Minimum direct gaps calculated for crystals that contain chlorine

Using VASP with PBE0, we computed the minimum direct gaps of 12 crystals that contain chlorine. The results are listed in the table. The crystal structures used here had been relaxed beforehand with PBEsol. The column with the mean atomic mass was added from the formulas and was not an output of the calculations.

| crystal | minimum direct gap (eV) | mean atomic mass (u) |
|---|---|---|
| KCl (rock salt) | 7.345 | 37.3 |
| YClO (P4/nmm) | 7.136 | 46.8 |
| Li6CdCl8 (Fm-3m) | 6.499 | 29.2 |
| LaClO (P4/nmm) | 6.387 | 63.5 |
| Na5BrCl4 (R-3m) | 6.261 | 33.7 |
| CsRbYTlCl6 (F-43m) | 5.675 | 72.4 |
| Cs2ScAgCl6 (Fm-3m) | 5.666 | 63.1 |
| CsRbScTlCl6 (F-43m) | 5.204 | 68.0 |
| CsPbCl3 (Pnma) | 5.194 | 89.3 |
| Cs2AlCuCl6 (P-3m1) | 4.874 | 56.9 |
| CsPbCl3 (Amm2) | 3.652 | 89.3 |
| CsRbTlBiCl6 (F-43m) | 3.136 | 84.4 |

KCl came out with the largest minimum direct gap, 7.345 eV, and CsRbTlBiCl6 with the smallest minimum direct gap, 3.136 eV. Crystals with a higher mean atomic mass tended to have a smaller minimum direct gap. CsRbYTlCl6 and Cs2AlCuCl6 went against this. With 72.4 u, CsRbYTlCl6 had a higher mean atomic mass than Cs2AlCuCl6, which had 56.9 u. Even so, the minimum direct gap of CsRbYTlCl6, 5.675 eV, was larger than that of Cs2AlCuCl6, 4.874 eV. Averaged over the 7 crystals that contain caesium, the minimum direct gap was 4.772 eV. For the other crystals it was 6.726 eV.